### Computed formation energy, mean nearest-neighbour distance and density across crystals that contain sulfur

Below are 8 crystals that contain sulfur with their formation energy, mean nearest-neighbour distance and density, each calculated in GPAW using PBE+D3(BJ).

| crystal | structure | formation energy (eV/atom) | mean nearest-neighbour distance (Å) | density (g/cm³) |
|---|---|---|---|---|
| VSn2Se3S3 | Cm | −0.511 | 2.5182 | 5.197 |
| MgCdSeS | P3m1 | −0.997 | 2.5044 | 4.071 |
| NbW3Se5S3 | Pm | −0.774 | 2.4630 | 8.190 |
| Mo2SeS3 | Cm | −0.934 | 2.4188 | 5.686 |
| Re4Se3S5 | Pm | −0.380 | 2.4182 | 8.752 |
| Ti2VMoS8 | P3m1 | −1.126 | 2.3979 | 3.930 |
| Ga2SeS | C2/m | −0.645 | 2.3905 | 4.472 |
| VW3S8 | Pmm2 | −0.968 | 2.3826 | 6.947 |

The mean nearest-neighbour distance ranges from 2.3826 Å for VW3S8 to 2.5182 Å for VSn2Se3S3. No clear trend links mean nearest-neighbour distance to formation energy in this table. The formation energy of Mo2SeS3, −0.934 eV/atom, differs clearly from that of Re4Se3S5, −0.380 eV/atom, although their mean nearest-neighbour distances are close (2.4188 Å and 2.4182 Å).